## Table of lattice parameter a, Debye temperature and band gap for crystals with the cubic perovskite structure

For 8 crystals with the cubic perovskite structure I calculated the lattice parameter a, Debye temperature and band gap with PBE, using the unnamed plane-wave code, and collected the results below.

| crystal | a (Å) | elastic Debye temperature (K) | band gap (eV) |
|---|---|---|---|
| PbZrO3 | 4.1864 | 426.61 | 2.33 |
| BaSnO3 | 4.1760 | 482.38 | 0.48 |
| BaNbO3 | 4.1210 | 505.26 | 0.00 |
| BaTiO3 | 4.0193 | 592.78 | 1.78 |
| SrTiO3 | 3.9363 | 669.86 | 1.84 |
| YTiO3 | 3.8841 | 488.85 | 0.00 |
| CaTiO3 | 3.8822 | 755.93 | 1.89 |
| ScAlO3 | 3.6438 | 869.84 | 1.44 |

Lattice parameter a and Debye temperature tend to move in opposite directions here. The crystals with a larger lattice parameter a mostly show a lower Debye temperature. BaTiO3 and YTiO3 go against this. BaTiO3 has the larger lattice parameter a of the two (4.0193 Å against 3.8841 Å), yet its Debye temperature is higher: 592.78 K against 488.85 K. With lattice parameter a values of 3.8841 Å and 3.8822 Å, YTiO3 and CaTiO3 are almost level. Their Debye temperature is not, at 488.85 K for YTiO3 and 755.93 K for CaTiO3.